Listed below are 11 crystals of two elements. For each, the c-axis product of resistivity and mean free path, Fermi velocity and c-axis Drude plasma energy were obtained by calculation with r2SCAN in the unnamed code.

```
crystal,c-axis product of resistivity and mean free path (×10⁻¹⁶ Ω m²),mean Fermi velocity (×10⁵ m/s),c-axis Drude plasma energy (eV)
CuPd (R-3m),11.95,6.528,6.10
TaPt (P4/nmm),19.78,5.604,4.06
AuPd (R-3m),13.99,5.245,5.74
TaPd (P4/nmm),20.60,4.784,3.72
TaAu (P4/mmm),14.73,6.724,5.28
TaIr (P4/mmm),6.84,6.581,7.57
PdPt (R-3m),5.05,3.519,7.12
TiN (R3m),60.43,2.740,1.55
TaNi (P4/nmm),14.83,4.559,3.95
AgPd (R-3m),13.53,6.805,6.08
TaPt (P4/mmm),9.86,6.648,6.23
```

The c-axis product of resistivity and mean free path ranges from 5.05 ×10⁻¹⁶ Ω m² for PdPt to 60.43 ×10⁻¹⁶ Ω m² for TiN. A larger c-axis product of resistivity and mean free path goes, as a rule, with a lower c-axis Drude plasma energy. An exception is TaPt (P4/nmm) compared with TaNi. Although TaPt (P4/nmm) has the larger c-axis product of resistivity and mean free path, 19.78 ×10⁻¹⁶ Ω m² against 14.83 ×10⁻¹⁶ Ω m², its c-axis Drude plasma energy of 4.06 eV is higher than the 3.95 eV of TaNi. In the series TaNi 14.83 ×10⁻¹⁶ Ω m², TaPd 20.60 ×10⁻¹⁶ Ω m², TaPt (P4/nmm) 19.78 ×10⁻¹⁶ Ω m², a single element is replaced by the next one down its group, but the c-axis product of resistivity and mean free path does not change in one direction throughout.